For 8 crystals of space group P-6m2 I calculated the volume per atom and density with PET-OMat-S, using UPET 0.3.1, and the following table sets out the results. The column with the mean atomic mass needs no calculation, since the formula already fixes it.

\begin{tabular}{lrrr}
\hline
crystal & volume per atom (Å³) & mean atomic mass (u) & density (g/cm³) \\
\hline
TiIr6SiGe5 & 15.9 & 122.5 & 12.79 \\
Ga6CuPt & 17.6 & 84.6 & 7.97 \\
TiTa2CN2 & 10.8 & 75.0 & 11.53 \\
TiTaNbN3 & 10.4 & 60.6 & 9.65 \\
AlGa3 & 18.5 & 59.0 & 5.29 \\
Sc2ZnSnO6 & 12.5 & 37.0 & 4.93 \\
LiCdB2 & 12.6 & 35.2 & 4.65 \\
Na6SeC & 23.3 & 28.6 & 2.04 \\
\hline
\end{tabular}

I find the highest density for TiIr6SiGe5, at 12.79 g/cm³, and the lowest for Na6SeC, at 2.04 g/cm³. On the whole, crystals with a higher density also have a higher mean atomic mass, though the rule is not strict. Compare TiTa2CN2 and Ga6CuPt. The density is 11.53 g/cm³ for TiTa2CN2 and 7.97 g/cm³ for Ga6CuPt, the mean atomic mass 75.0 u and 84.6 u. Here the crystal with the higher density has the lower mean atomic mass, contrary to the trend. Why is Ga6CuPt the less dense one despite its heavier atoms? Its volume per atom of 17.6 Å³ exceeds the 10.8 Å³ of TiTa2CN2, and that outweighs the extra mass. Among the 3 crystals that contain titanium, the density averages 11.32 g/cm³. Among the others it averages 4.98 g/cm³.

Whether all of these crystals can actually be made is not something these calculations reveal, and some are known only on paper.